# The minimum direct gap and ionisation energy of films that contain selenium

Here we compare 17 films that contain selenium. For each, the table gives the minimum direct gap and ionisation energy. These were calculated with WC, using SIESTA.

| crystal | crystal structure | film | minimum direct gap (eV) | ionisation energy (eV) |
|---|---|---|---|---|
| TlCuSe2(110) | I-42d | 4.1 Å | 0.27 | 4.99 |
| ZnCu2GeSe2S2(010) | Pmn2_1 | 13.2 Å | 0.66 | 5.10 |
| Mg2PbSe3(001) | – | 9 Å, Mg at the surface | 0.66 | 5.02 |
| Ga2Se3(0001) | R-3c | 8.8 Å | 0.69 | 5.97 |
| SnPbSeS(11-20) | R3m | 10.5 Å | 0.74 | 4.29 |
| PbSe(001) | – | 9 Å, Pb at the surface | 0.79 | 4.54 |
| Cd3TeSe2(10-10) | – | 11 Å, Te at the surface | 0.80 | 5.01 |
| GaCuSe2(110) | I-42d | 5.9 Å | 0.91 | 5.35 |
| Sn2Sb2Se5(010) | Cm | 5.9 Å | 1.05 | 4.72 |
| CdSe(10-10) | wurtzite | 14.9 Å | 1.16 | 5.74 |
| Sr2PbSe3(001) | – | 9 Å, Sr at the surface | 1.29 | 4.05 |
| Ba2PbSe3(001) | – | 9 Å, Ba at the surface | 1.30 | 3.67 |
| Cd3Se2S(10-10) | – | 11 Å, S at the surface | 1.38 | 5.92 |
| HfTiSeO3(001) | – | 7 Å, Se at the surface | 1.39 | 5.97 |
| La3B3Se2O7(010) | – | 8 Å, Se at the surface | 1.68 | 4.96 |
| ZnCdTeSe(11-20) | R3m | 4.4 Å | 2.33 | 5.56 |
| Mg2Zn2SeS3(11-20) | P3m1 | 7.9 Å | 2.86 | 6.12 |

In this table, knowing the minimum direct gap of a crystal tells us little about its ionisation energy. Split the table into two groups. The 3 crystals that contain zinc average 1.95 eV in minimum direct gap. The rest average 1.01 eV. Mg2Zn2SeS3(11-20) has the largest minimum direct gap here, 2.86 eV. TlCuSe2(110) has the smallest, 0.27 eV.